The calculations used r2SCAN in VASP and cover 15 point defects in crystals that contain titanium. For each, the table gives the change in volume per atom, distance to the site's neighbours and maximum gap near the Fermi level.

| crystal | crystal structure | defect | change in volume (%) | mean distance to neighbours (Å) | max. gap near the Fermi level (eV) |
|---|---|---|---|---|---|
| Y2Ti2O7 | Fd-3m | S-doped, cell of 44 atoms | 5.42 | 2.50 | 3.41 |
| ThTi2O6 | C2/c | 25% In | 3.59 | 2.15 | 2.79 |
| Ti2N2O | Cc | 25% C | 2.66 | 2.14 | 0.46 |
| TiGeO4 | Cmmm | 12.5% N | 2.27 | 1.99 | 1.45 |
| TiSiC2 | P3m1 | P-doped, cell of 48 atoms | 2.16 | 2.30 | 0.72 |
| TiO2 | I4_1/amd | 10% Sb | 1.73 | 1.97 | 2.85 |
| MgZrTiO5 | Amm2 | 10% N | 1.50 | 2.11 | 1.18 |
| Ba2HfTiO6 | Amm2 | Zr-doped, cell of 40 atoms | 1.19 | 2.09 | 3.04 |
| TiCd2SnO6 | R3 | Sb-doped, cell of 40 atoms | 1.15 | 2.30 | 1.89 |
| Ba3HfTi2O9 | Amm2 | 5.56% N | 0.63 | 2.04 | 1.07 |
| HfTiAl4O10 | Amm2 | 5% N | 0.37 | 2.10 | 2.40 |
| Sr2ZrTiO6 | I4/m | La-doped, cell of 30 atoms | 0.32 | 2.81 | 3.43 |
| Ba2ZrTiO6 | Fm-3m | Hf-doped, cell of 40 atoms | −0.37 | 2.09 | 2.83 |
| LaTiNO2 | I2_12_12_1 | Zr-doped, cell of 30 atoms | −1.27 | 2.17 | 1.94 |
| TiSn3S8 | R-3m | Al-doped, cell of 24 atoms | −2.75 | 2.44 | 0.75 |

In this table, the maximum gap near the Fermi level and the distance to the site's neighbours show no clear relation.